Worked example: mean nearest-neighbour distance, lattice parameter c and formation energy of crystals of space group C2/c

The table below lists the mean nearest-neighbour distance, lattice parameter c and formation energy of 6 crystals of space group C2/c. All values were calculated with PET-OMat-S+D3(BJ) in UPET 0.3.1.

| crystal | mean nearest-neighbour distance (Å) | c (Å) | formation energy (eV/atom) |
|---|---|---|---|
| TiCl4 | 2.25 | 5.94 | -1.841 |
| ZrCl4 | 2.40 | 6.25 | -2.112 |
| TiIrBr6 | 2.51 | 6.32 | -1.010 |
| SnCl4 | 2.41 | 6.24 | -1.220 |
| CsGaS2 | 2.63 | 5.92 | -1.159 |
| HfCl4 | 2.38 | 6.21 | -2.142 |

As a rule, crystals with a higher formation energy are seen to have a larger mean nearest-neighbour distance as well, although there are exceptions. An exception to this tendency is formed by TiCl4 and ZrCl4. The formation energy of TiCl4 is higher (-1.841 eV/atom against -2.112 eV/atom), yet its mean nearest-neighbour distance (2.25 Å) is smaller than that of ZrCl4 (2.40 Å). The series TiCl4 -1.841 eV/atom, ZrCl4 -2.112 eV/atom, HfCl4 -2.142 eV/atom shows what happens when one element is moved down its group of the periodic table: the formation energy decreases at every step.